# Calculated maximum shift of a host atom, defect formation energy, outward shift of the neighbours and gap between filled and empty levels of point defects in crystals that contain tin

Below are 8 point defects in crystals that contain tin. For each one the maximum shift of a host atom, defect formation energy, outward shift of the neighbours and gap between filled and empty levels were calculated with r2SCAN, using VASP.

```
crystal,crystal structure,defect,max. shift of a host atom (Å),defect formation energy (eV),mean outward shift of neighbours (Å),gap between filled and empty levels (eV)
Si9Sn,Cm,"Si vacancy (site 3 of 9), cell of 29 atoms",2.177,2.3,-0.6,0.00
Si5Ge3Sn2,Cm,"Si vacancy (site 1 of 5), cell of 29 atoms",1.949,2.6,-0.4,0.00
ZrSn2S6,–,"Sn vacancy, sheet, cell of 26 atoms",2.044,3.5,-0.3,1.21
Si5Sn3,Pmm2,"Si-on-Sn antisite (site 1 of 3), cell of 32 atoms",0.170,0.3,-0.2,0.07
Hf2GeSnO8,Pmmm,"O vacancy (site 1 of 6), cell of 23 atoms",0.717,4.5,-0.1,2.42
HfSnO4,I4_1md,"O vacancy (next to 2 Hf and 1 Sn), cell of 23 atoms",0.683,5.0,-0.1,2.28
KSnP,P6_3mc,"K vacancy, cell of 23 atoms",0.058,1.9,0.0,0.00
Si5SnC6,C2,"Si-on-C antisite (site 3 of 3), cell of 36 atoms",0.265,3.5,0.3,1.16
```

The O vacancy in HfSnO4 has the highest defect formation energy in the table, 5.0 eV. The lowest defect formation energy belongs to the Si-on-Sn antisite in Si5Sn3, with 0.3 eV. As a rule, the gap between filled and empty levels is larger in the crystals whose defect formation energy is higher. The rule is not strict. The trend fails for the Si vacancy in Si9Sn and the Si-on-Sn antisite in Si5Sn3. Their defect formation energy values are 2.3 eV and 0.3 eV. Their gap between filled and empty levels values are 0.00 eV and 0.07 eV. The gap between filled and empty levels of the Si vacancy in Si9Sn is smaller, although its defect formation energy is higher. The energies below are for neutral defects, with atoms exchanged with the pure elements.